Calculated outward shift of the neighbours, maximum shift of a host atom and defect formation energy of point defects in crystals that contain titanium

Listed here are the outward shift of the neighbours, maximum shift of a host atom and defect formation energy of 7 point defects in crystals that contain titanium. Each value was computed with MACE-MPA-0 in MACE.

\begin{tabular}{lrrrrr}
\hline
crystal & crystal structure & defect & mean outward shift of neighbours (Å) & max. shift of a host atom (Å) & defect formation energy (eV) \\
\hline
HfTi3Ni4Si4 & P-43m & Ni-on-Si antisite (site 2 of 2), cell of 24 atoms & 0.08 & 0.081 & 2.280 \\
HfTi2NbO8 & Cm & Nb-on-Ti antisite (site 1 of 2), cell of 36 atoms & 0.07 & 0.297 & 2.294 \\
Hf3Ti2NbN6 & Amm2 & Hf vacancy (site 3 of 3), cell of 23 atoms & 0.06 & 0.107 & 3.487 \\
TiTa3C4 & Pm-3m & Ti vacancy, cell of 31 atoms & 0.06 & 0.059 & 5.143 \\
HfTi4N5 & R-3m & N vacancy (site 2 of 3), cell of 39 atoms & 0.04 & 0.059 & 3.017 \\
HfTiNbN3 & I4mm & N vacancy (next to 4 Hf, 1 Nb and 1 Ti), cell of 29 atoms & 0.01 & 0.110 & 2.813 \\
TiSiO4 & F-43m & O vacancy, cell of 23 atoms & -0.23 & 0.259 & 5.937 \\
\hline
\end{tabular}

Crystals with a larger outward shift of the neighbours mostly have a lower defect formation energy. An exception is the Ti vacancy in TiTa3C4. It has a larger outward shift of the neighbours than the N vacancy in HfTiNbN3 (0.06 Å and 0.01 Å), yet a higher defect formation energy (5.143 eV and 2.813 eV). The outward shift of the neighbours ranges from −0.23 Å for the O vacancy in TiSiO4 to 0.08 Å for the Ni-on-Si antisite in HfTi3Ni4Si4.

Defect energies are for neutral defects. Atoms are taken from or given to the pure elements.